# Calculated values of mean nearest-neighbour distance and minimum direct gap for single layers

The table below lists the mean nearest-neighbour distance and minimum direct gap of 12 single layers, as they were calculated with r2SCAN in GPAW.

| crystal | mean nearest-neighbour distance (Å) | minimum direct gap (eV) |
|---|---|---|
| KI | 3.4976 | 4.8 |
| SbAsTe2Se | 2.8571 | 0.7 |
| SnPbTeSe | 2.8344 | 1.1 |
| ScSbTeSe2 | 2.8076 | 1.5 |
| GaSbTeSe2 | 2.7307 | 1.1 |
| GeBiSbS4 | 2.6663 | 0.6 |
| Pt2Se3S | 2.4551 | 1.8 |
| TaReSe2S2 | 2.4413 | 1.5 |
| Zr2Se3S3 | 2.4378 | 1.2 |
| W3MoSeS7 | 2.4155 | 1.8 |
| TiPtSe2S2 | 2.4071 | 1.0 |
| ZnSnO2 | 2.0129 | 1.3 |

Across these crystals, the minimum direct gap did not follow the mean nearest-neighbour distance in any recognisable way. Among the crystals of the table, KI had the largest minimum direct gap, at 4.8 eV, and GeBiSbS4 the smallest, at 0.6 eV.